# Crystals of space group P3m1, calculated volume per atom and minimum direct gap

This page collects calculated volume per atom and minimum direct gap for 10 crystals of space group P3m1. The calculations were carried out in Quantum ESPRESSO at the AM05 level.

```
crystal    volume per atom (Å³)  minimum direct gap (eV)
Cd3HgSeS3                  26.1                      0.3
GaInN2                     13.5                      0.3
MgHgS2                     24.2                      0.7
Zn3HgSeS3                  21.5                      0.8
Be3HgSeS3                  17.4                      1.3
CdZnS2                     22.1                      1.3
MgCdS2                     23.9                      1.9
Ca2PI                      32.2                      2.2
MgZnS2                     21.0                      2.4
La2LuYO6                   14.4                      3.6
```

The largest volume per atom in the table is found for Ca2PI (32.2 Å³), the smallest for GaInN2 (13.5 Å³). Between volume per atom and minimum direct gap, no clear connection can be made out for these crystals.